The table below lists the change in volume per atom and distance to the site's neighbours of 12 point defects in crystals that contain nitrogen, calculated with PET-OMAD-S in UPET 0.3.1.

```
crystal    crystal structure                                           defect  change in volume (%)  mean distance to neighbours (Å)
GaAlN2                 P-4m2                                           25% Ge                  0.31                             1.91
HfTi2CN2                Immm  10% Bi, −0.8% biaxial strain in the (100) plane                  2.80                             2.33
NbMoN2                  Pmm2                                         12.5% Sb                  2.40                             2.36
Y3Sc2InN6               P2/m                       Sr-doped, cell of 24 atoms                  4.17                             2.52
ZrTi2N3                P-3m1                       Nb-doped, cell of 24 atoms                 −1.08                             2.22
TaMoN                 P4/nmm                                            25% W                 −0.88                             2.19
TaNbN2                   P-6                                          16.7% C                  0.96                             2.15
Ge3N4                  Fd-3m                                         6.25% Cl                  5.57                             2.47
HfMoN2                 P-6m2                                            25% V                 −1.61                             2.12
TaNb3N4                 Imm2                                         16.7% Bi                  5.60                             2.43
TaNb2N3               Pmn2_1                                          8.33% S                  3.73                             2.33
HfN                rock salt                       Re-doped, cell of 32 atoms                 −1.01                             2.23
```

On the whole, a larger distance to the site's neighbours is accompanied by a larger change in volume per atom. One departure from the trend concerns Nb-doped ZrTi2N3 and GaAlN2 with 25% Ge. With 2.22 Å against 1.91 Å, Nb-doped ZrTi2N3 has the larger distance to the site's neighbours, but its change in volume per atom (−1.08 %) is smaller than that of GaAlN2 with 25% Ge (0.31 %).